Calculated elastic constant C33 and Young's modulus of crystals that contain nitrogen

For 8 crystals that contain nitrogen, this entry gives elastic constant C33 and Young's modulus as obtained from PBEsol calculations in VASP 6.6.1.

| crystal | structure | C33 (GPa) | Young's modulus (GPa) |
|---|---|---|---|
| Zr2SiN3 | P-3m1 | 436 | 327.1 |
| AlGa3In2N6 | P31m | 327 | 220.3 |
| CuSbN2 | I-42d | 205 | 113.7 |
| Hf2SeN2 | P-3m1 | 280 | 225.6 |
| HfTiCN | P3m1 | 559 | 389.0 |
| CsNO3 | R3m | 10 | 12.8 |
| TiNbN2 | P-6m2 | 792 | 468.1 |
| Y2AlInN4 | P-4m2 | 113 | 117.7 |

The elastic constant C33 ranges from 10 GPa for CsNO3 to 792 GPa for TiNbN2. A higher Young's modulus goes, on the whole, with a higher elastic constant C33. Against the trend, Hf2SeN2 combines a higher Young's modulus than AlGa3In2N6 (225.6 GPa versus 220.3 GPa) with a lower elastic constant C33 (280 GPa versus 327 GPa).